The table lists the density of states near the Fermi level, distance to the site's neighbours and change in volume per atom of 10 point defects in crystals that contain carbon, calculated with r2SCAN in VASP.

```
crystal     crystal structure                      defect  DOS within 0.4 eV of the Fermi level (states/eV per atom)  mean distance to neighbours (Å)  change in volume (%)
Si3Ge5C2                   Cm                      10% Sb                                                      0.099                             2.59                 2.710
Si5C                     P2/m   B-doped, cell of 24 atoms                                                      0.135                             1.68                 0.956
Si5C3                      Pm  Bi-doped, cell of 32 atoms                                                      0.161                             2.25                 2.233
HfC                 rock salt                     12.5% F                                                      0.216                             2.42                 0.519
ZrNb3Si2C6               P3m1                     4.17% N                                                      0.261                             1.79                -0.537
Zr6CN5                   C2/m                      20% As                                                      0.278                             2.59                11.370
HfTa2C3                I4/mmm                    11.1% Zr                                                      0.284                             2.29                 0.164
Ta3NbC4                  Cmmm  Pb-doped, cell of 32 atoms                                                      0.318                             2.34                 2.582
Nb4CN3                   Cmmm                     16.7% B                                                      0.395                             2.23                 1.324
Ti3VAl2C2                P3m1                     12.5% N                                                      0.432                             2.06                -0.581
```

A larger distance to the site's neighbours mostly goes with a larger change in volume per atom. HfC with 12.5% F departs from this trend: its distance to the site's neighbours of 2.42 Å exceeds the 2.25 Å of Bi-doped Si5C3, yet its change in volume per atom of 0.519 % is smaller than the 2.233 % of Bi-doped Si5C3.